Carbon-doped crystals and their computed change in volume per atom, gap between filled and empty levels, substitution energy and distance to the site's neighbours

I calculated the change in volume per atom, gap between filled and empty levels, substitution energy and distance to the site's neighbours of 7 carbon-doped crystals with HSE06, using the unnamed code, and put the results in the table below.

| crystal | crystal structure | defect | change in volume (%) | gap between filled and empty levels (eV) | substitution energy (eV) | mean distance to neighbours (Å) |
|---|---|---|---|---|---|---|
| ZnTe | zinc blende | C-doped, cell of 32 atoms | -1.8 | 1.862 | 6.26 | 2.44 |
| PbTiO3 | P4mm | C-doped, cell of 30 atoms | 0.8 | 1.393 | 8.02 | 2.01 |
| Hg2SiGeP4 | I-4 | C-doped, cell of 40 atoms | -2.4 | 0.000 | 3.07 | 2.08 |
| ZrSiO4 | I4_1/amd | C-doped, cell of 36 atoms | 1.3 | 2.717 | 8.85 | 1.78 |
| SrTiO3 | I4/mcm | C-doped, cell of 40 atoms | 2.0 | 2.288 | 8.60 | 2.07 |
| CuSbS2 | Pnma | C-doped, cell of 32 atoms | -1.7 | 0.000 | 5.15 | 2.02 |
| SiO2 | P4_2/mnm | C-doped, cell of 48 atoms | 1.4 | 4.870 | 9.01 | 1.89 |

Of all the entries, C-doped SrTiO3 comes out with the largest change in volume per atom (2.0 %), while the smallest change in volume per atom belongs to C-doped Hg2SiGeP4 (-2.4 %). I see a tendency for a larger change in volume per atom to come with a higher substitution energy, with a few entries that don't follow it. I'd point to C-doped SrTiO3 and C-doped ZrSiO4 as one exception. The change in volume per atom is 2.0 % for C-doped SrTiO3 and 1.3 % for C-doped ZrSiO4, while the substitution energy is 8.60 eV for C-doped SrTiO3 and 8.85 eV for C-doped ZrSiO4, so the substitution energy of C-doped SrTiO3 is lower despite its larger change in volume per atom. Averaged over the 4 crystals that contain oxygen, the change in volume per atom is 1.4 %. For the rest it is -2.0 %. The defect energies are for neutral defects, with atoms exchanged with the pure elements.